Computed minimum optical phonon frequency, volume per atom and density of states near the Fermi level of crystals that contain silicon

For 6 crystals that contain silicon we calculated the minimum optical phonon frequency, volume per atom and density of states near the Fermi level with r2SCAN in the unnamed code, and the table collects the results.

| crystal | structure | min. optical phonon at Γ (cm⁻¹) | volume per atom (Å³) | DOS within 0.2 eV of the Fermi level (states/eV per atom) |
|---|---|---|---|---|
| ZrTaCo4Si4 | Cmmm | 103.37 | 12.84 | 0.40 |
| ThOs2Si2 | I4/mmm | 96.33 | 17.42 | 0.48 |
| NaSiSn | P4/nmm | 58.69 | 26.49 | 0.26 |
| SiSn | Cm | 32.75 | 26.89 | 0.03 |
| Si3Sn | P2_1/m | 27.36 | 23.23 | 0.14 |
| TiSi2 | Fddd | 196.33 | 13.97 | 0.34 |

The volume per atom spans from 12.84 Å³ for ZrTaCo4Si4 up to 26.89 Å³ for SiSn. The volume per atom and the density of states near the Fermi level mostly pull in opposite directions here. Where the volume per atom is larger, the density of states near the Fermi level is usually lower. One pair that breaks the pattern is ThOs2Si2 and ZrTaCo4Si4. The volume per atom of ThOs2Si2 is 17.42 Å³ and that of ZrTaCo4Si4 is 12.84 Å³, yet the density of states near the Fermi level of ThOs2Si2, 0.48 states/eV per atom, is higher than the 0.40 states/eV per atom of ZrTaCo4Si4. NaSiSn and SiSn have nearly the same volume per atom, 26.49 Å³ and 26.89 Å³, but their density of states near the Fermi level differs clearly: 0.26 states/eV per atom against 0.03 states/eV per atom.